## Table of band gaps for crystals that contain indium

Below are the band gaps of 10 crystals that contain indium. They were calculated, not measured. The method was rev-vdW-DF2, and the program was Quantum ESPRESSO. The geometries come from a prior relaxation with PBE. The mean atomic mass was taken from the formula. The calculations do not affect it.

```
crystal,structure,mean atomic mass (u),band gap (eV)
AgInTe2,I-42d,119.5,0.00
In2SbP,R-3m,95.6,0.00
AlIn2SbAs2,I-4m2,88.0,0.00
LaIn3,Cu3Au type,120.8,0.00
InAg,C2/m,111.3,0.00
AlIn2SbP2,I-4m2,73.4,0.15
InAgS2,I-42d,71.7,0.21
Al3InAs4,P-43m,61.9,1.13
InPS3,Immm,48.4,1.47
Al3InN4,P-43m,31.5,2.40
```

Crystals with a larger band gap mostly have a lower mean atomic mass.